Using PBE as implemented in Quantum ESPRESSO 7.5, we computed the lattice parameter a, formation energy and density of 10 crystals of space group P4/mmm that contain carbon. The table below summarizes these values. The mean atomic mass is included for reference and is obtained from the formula alone, not from the calculations.

| crystal | mean atomic mass (u) | a (Å) | formation energy (eV/atom) | density (g/cm³) |
|---|---|---|---|---|
| NbMoCN | 53.72 | 3.14 | -0.3723 | 8.332 |
| ZrWC2 | 74.77 | 3.21 | -0.3566 | 10.765 |
| Nb2SiC | 56.48 | 3.42 | -0.0133 | 6.619 |
| Al3Ni9C | 47.78 | 3.71 | -0.3508 | 7.121 |
| Ga3Ni9C | 57.65 | 3.72 | -0.2265 | 8.481 |
| Mn2Cr2C | 45.18 | 3.72 | 0.0805 | 7.140 |
| Mn2FeSiC | 41.16 | 3.73 | -0.1460 | 6.587 |
| In3Ni9C | 68.05 | 3.83 | -0.0616 | 8.992 |
| V8CN | 43.36 | 3.95 | -0.3104 | 5.859 |
| SrFeCO2 | 37.49 | 4.05 | -0.8121 | 5.208 |

The highest density in the table belongs to ZrWC2 (10.765 g/cm³), and the lowest belongs to SrFeCO2 (5.208 g/cm³). In general, the density is higher where the mean atomic mass is higher, although the trend is not strict.

An exception is Nb2SiC: its mean atomic mass is higher than that of Mn2Cr2C (56.48 u against 45.18 u), yet its density is lower (6.619 g/cm³ against 7.140 g/cm³). The atoms of Nb2SiC take up more space than those of Mn2Cr2C, at 14.170 Å³ compared with 10.507 Å³, and this outweighs their greater mass, making Nb2SiC the less dense crystal. In the series Al3Ni9C 7.121 g/cm³, Ga3Ni9C 8.481 g/cm³, In3Ni9C 8.992 g/cm³, where one element is replaced by the next one down its group, the density rises at each step.

Calculations with PBE generally yield slightly larger volumes than measurement, and correspondingly slightly lower densities.